**Zirconium vacancies compared by outward shift of the neighbours, defect formation energy and maximum shift of a host atom**

The table lists outward shift of the neighbours, defect formation energy and maximum shift of a host atom for 11 zirconium vacancies. All values were calculated with PBEsol in the unnamed code.

| crystal | crystal structure | defect | mean outward shift of neighbours (Å) | defect formation energy (eV) | max. shift of a host atom (Å) |
|---|---|---|---|---|---|
| ZrO2 | P2_1/c | Zr vacancy, cell of 23 atoms | 0.218 | 16.7 | 0.8 |
| Ce2ZrS6 | P-3m1 | Zr vacancy, cell of 35 atoms | 0.191 | 5.9 | 0.7 |
| ZrHfTeS3 | – | Zr vacancy, sheet, cell of 35 atoms | 0.105 | 5.9 | 0.4 |
| ZrHfCN | P4/mmm | Zr vacancy, cell of 31 atoms | 0.070 | 6.6 | 0.1 |
| ZrZn3Ni2 | P6/mmm | Zr vacancy, cell of 35 atoms | 0.015 | 4.4 | 0.1 |
| MgZr2PbS6 | Pmm2 | Zr vacancy, cell of 29 atoms | −0.019 | 4.5 | 1.8 |
| Zr6ZnSb2 | P-62m | Zr vacancy (11-fold site), cell of 26 atoms | −0.032 | 3.2 | 0.2 |
| ZrRe2 | P6_3/mmc | Zr vacancy, cell of 35 atoms | −0.041 | 3.6 | 0.2 |
| ZrTaCu | I4mm | Zr vacancy, cell of 26 atoms | −0.061 | 2.2 | 0.2 |
| Zr2TaGe2 | P4/mbm | Zr vacancy, cell of 39 atoms | −0.110 | 4.2 | 0.2 |
| Zr2HfTiSi8 | Cm | Zr vacancy (site 2 of 2), cell of 35 atoms | −0.140 | 3.4 | 0.2 |

Sort the rows by outward shift of the neighbours, and the defect formation energy mostly rises along with it. The Zr vacancy in Zr6ZnSb2 and the Zr vacancy in Zr2TaGe2 go against this. The Zr vacancy in Zr6ZnSb2 has the larger outward shift of the neighbours (−0.032 Å against −0.110 Å) but the lower defect formation energy (3.2 eV against 4.2 eV). The Zr vacancy in ZrTaCu and the Zr vacancy in Zr2HfTiSi8 are another exception. The Zr vacancy in ZrTaCu has the larger outward shift of the neighbours, −0.061 Å against −0.140 Å. Yet its defect formation energy is lower, 2.2 eV against 3.4 eV. No crystal in the table exceeds the Zr vacancy in ZrO2 in defect formation energy, at 16.7 eV. None falls below the Zr vacancy in ZrTaCu, at 2.2 eV.